Films with (10-10) faces: density of states near the Fermi level and work function

We report density of states near the Fermi level and work function of 16 films with (10-10) faces, all computed with LDA using CP2K. The calculations use structures previously relaxed with PBEsol.

```
crystal          crystal structure                    film  DOS within 0.2 eV of the Fermi level (states/eV per atom)  work function (eV)
Ti(10-10)                      hcp                   5.0 Å                                                        2.0                 4.0
Ti2Ga(10-10)              P6_3/mmc                  15.5 Å                                                        1.4                 4.0
Ni3Mo2P(10-10)            P6_3/mmc                   8.1 Å                                                        1.1                 5.0
NiBi(10-10)              NiAs type                   7.1 Å                                                        0.9                 4.5
TiSe(10-10)              NiAs type                  11.6 Å                                                        0.9                 4.1
Al3CoNi2(10-10)              P-3m1                  14.0 Å                                                        0.6                 4.5
CrSb(10-10)              NiAs type                   6.8 Å                                                        0.5                 5.0
CuSn(10-10)              NiAs type                   7.1 Å                                                        0.5                 4.5
Zr3AsN2(10-10)                   –  8 Å, As at the surface                                                        0.5                 5.1
Ti3CN2(10-10)                P-3m1                   7.8 Å                                                        0.4                 4.1
ZrN(10-10)               NiAs type                   8.2 Å                                                        0.4                 3.6
MnAl2Si(10-10)            P6_3/mmc                   3.4 Å                                                        0.4                 3.5
Zr3CN2(10-10)                P-3m1                  11.3 Å                                                        0.3                 3.9
CoNi2Si6(10-10)              P-3m1                   9.8 Å                                                        0.3                 4.9
MoB2(10-10)               P6_3/mmc                  10.1 Å                                                        0.3                 4.9
CsC8(10-10)                 P6/mmm                   4.3 Å                                                        0.2                 4.3
```

The work function appears unrelated to the density of states near the Fermi level within this set. The work function is largest for Zr3AsN2(10-10), at 5.1 eV, and smallest for MnAl2Si(10-10), at 3.5 eV. Crystals that contain nickel (4 in total) average 4.7 eV in work function, the others 4.2 eV.